The table lists the density of states near the Fermi level and mean nearest-neighbour distance of 6 crystals that contain calcium, as calculated with PBE in GPAW 26.7.0. Unlike the other values, the mean atomic mass follows from the chemical formula.

```
crystal    structure  DOS within 0.2 eV of the Fermi level (states/eV per atom)  mean nearest-neighbour distance (Å)  mean atomic mass (u)
CaCoO2        P4/mmm                                                       0.75                                2.057                 32.75
CaGa2C2         P2/m                                                       0.33                                2.147                 40.71
CaAl2Si2       P-3m1                                                       0.13                                2.623                 30.04
CaAlCuAs2       Pmmm                                                       0.36                                2.651                 56.09
CaGa4         I4/mmm                                                       0.23                                2.724                 63.79
CaGa2           R-3m                                                       0.50                                2.837                 59.84
```

Of all entries, the mean nearest-neighbour distance is largest for CaGa2 (2.837 Å) and smallest for CaCoO2 (2.057 Å). The mean nearest-neighbour distance is mostly larger where the mean atomic mass is higher. An exception is formed by CaCoO2 and CaAl2Si2: the mean atomic mass of CaCoO2 (32.75 u) is higher than that of CaAl2Si2 (30.04 u), yet its mean nearest-neighbour distance (2.057 Å) is smaller than that of CaAl2Si2 (2.623 Å).